This section collects the maximum zone-centre phonon frequency without LO shift, lattice parameter a and effective hole mass of 9 crystals of space group P3m1. Every value was obtained from PBE+D3(BJ) calculations carried out in SIESTA 5.4.2.

| crystal | max. phonon at Γ, no LO shift (cm⁻¹) | a (Å) | hole mass (mₑ) |
|---|---|---|---|
| MgZn3Te2S2 | 353.79 | 4.151 | 0.27 |
| HgPbTeSe | 165.57 | 4.660 | 0.56 |
| ZnHgS2 | 329.75 | 3.980 | 0.23 |
| Al2SbAs | 364.21 | 4.187 | 0.23 |
| Zn4SeS3 | 360.81 | 3.845 | 0.41 |
| Cd4SeS3 | 306.19 | 4.170 | 0.34 |
| ZnCdHgTe3 | 183.88 | 4.551 | 0.08 |
| Zn2SeS | 354.50 | 3.922 | 0.34 |
| LaLuO3 | 515.33 | 3.777 | 1.09 |

At 4.660 Å, the lattice parameter a of HgPbTeSe is largest among these crystals, and at 3.777 Å, that of LaLuO3 is smallest. Sorting the crystals by lattice parameter a reveals a general tendency for the maximum zone-centre phonon frequency without LO shift to be lower where the lattice parameter a is larger.

A counterexample is provided by Al2SbAs, whose lattice parameter a of 4.187 Å is larger than the 3.980 Å of ZnHgS2, while its maximum zone-centre phonon frequency without LO shift of 364.21 cm⁻¹ is higher than that of ZnHgS2, which is 329.75 cm⁻¹. The 3 crystals that contain tellurium have a mean lattice parameter a of 4.454 Å, while the mean for the remaining crystals is 3.980 Å.